# Calculated bulk modulus, Young's modulus, elastic constant C13 and elastic constant C11 for crystals of space group R3m

For 13 crystals of space group R3m, the bulk modulus, Young's modulus, elastic constant C13 and elastic constant C11 were calculated with PET-OMAD-S in UPET and collected in the table below.

```
crystal,bulk modulus (GPa),Young's modulus (GPa),C13 (GPa),C11 (GPa)
Ti2Ta2NbSi5,140,123,129,206
Mg3Cd2Se2S3,53,41,38,76
GaBAs2,88,133,46,156
Al3GaAs3P,69,95,37,127
Li4Ga2CdPd,57,70,24,113
Cd2AsCl,29,23,14,68
Si6GeC7,208,400,59,456
Zn4CdS5,71,76,44,110
Ga5AsP2N2,96,125,53,159
Ge4Te3Se,40,63,30,82
Ga4In3Sb7,44,57,25,77
Si4GePbN8,241,379,102,471
AlGaBiAs,49,60,32,80
```

Ti2Ta2NbSi5 showed the highest elastic constant C13 in the table (129 GPa), while the lowest elastic constant C13, 14 GPa, was found for Cd2AsCl. The crystals with the higher bulk modulus generally also had the higher elastic constant C13. The tendency did not hold for Li4Ga2CdPd and Ge4Te3Se. With a higher bulk modulus (57 GPa against 40 GPa), Li4Ga2CdPd nevertheless had the lower elastic constant C13 of the two (24 GPa against 30 GPa).